In this section I turn to 15 crystals of the Cu3Au type that contain silver. Their density and lattice parameter a, as listed below, come from calculations with PET-OMAD-S that I carried out in UPET 0.3.1.

```
crystal  density (g/cm³)  a (Å)
CaAg3              7.689  4.283
MgAg3              8.531  4.076
KAg3               7.218  4.370
AgPb3             11.317  4.748
AgIr3             19.448  3.881
Ag3Sn             10.107  4.173
AgW3              17.486  3.971
Ag3Pd             11.136  4.003
SrAg3              7.661  4.467
Ca3Ag              3.074  4.976
NiAg3             10.556  3.918
Ag3As              9.728  4.082
Sr3Ag              4.044  5.340
AgRh3             12.193  3.842
AlAg3              8.977  4.018
```

A larger lattice parameter a goes, in most cases, with a lower density. Consider AgPb3 and MgAg3. The lattice parameter a is 4.748 Å for AgPb3 and 4.076 Å for MgAg3, so AgPb3 has the larger lattice parameter a. Its density, however, is higher: 11.317 g/cm³, as against 8.531 g/cm³. Of the crystals in the table, Sr3Ag has the largest lattice parameter a, 5.340 Å, and AgRh3 the smallest, 3.842 Å. Similar lattice parameters a do not imply similar densities, as AgIr3 and NiAg3 show: 3.881 Å and 3.918 Å in lattice parameter a, but 19.448 g/cm³ and 10.556 g/cm³ in density.